Results for crystals with the antifluorite structure: formation energy, lattice parameter a and density

With CP2K, the formation energy, lattice parameter a and density were computed at the PBE level for 9 crystals with the antifluorite structure, which are collected in the following table. The mean atomic mass listed in the table follows from the formula of each crystal rather than from the computed results.

| crystal | formation energy (eV/atom) | a (Å) | mean atomic mass (u) | density (g/cm³) |
|---|---|---|---|---|
| Co2Si | −0.131 | 5.272 | 48.65 | 6.6 |
| Al2Pd | −0.587 | 5.955 | 53.46 | 5.0 |
| Si2Sn | 0.829 | 6.588 | 58.29 | 4.1 |
| Ru2P | −0.304 | 5.556 | 77.70 | 9.0 |
| Mg2Pt | −0.562 | 6.322 | 81.23 | 6.4 |
| Al2Pb | 0.478 | 6.937 | 87.05 | 5.2 |
| Ca2Pb | −0.517 | 7.703 | 95.79 | 4.2 |
| In2Sn | 0.054 | 7.295 | 116.12 | 6.0 |
| Ta2Ni | 0.320 | 5.946 | 140.20 | 13.3 |

Among the listed crystals, the lattice parameter a of Ca2Pb is largest and that of Co2Si is smallest, with 7.703 Å and 5.272 Å respectively. A tendency is seen for the lattice parameter a to be smaller where the density is higher.

An exception to this tendency is In2Sn: its density is higher than that of Al2Pd (6.0 g/cm³ against 5.0 g/cm³), yet its lattice parameter a is larger (7.295 Å against 5.955 Å). A further exception is found for Ta2Ni and Co2Si: the density of Ta2Ni is higher (13.3 g/cm³ against 6.6 g/cm³), yet its lattice parameter a is larger (5.946 Å against 5.272 Å).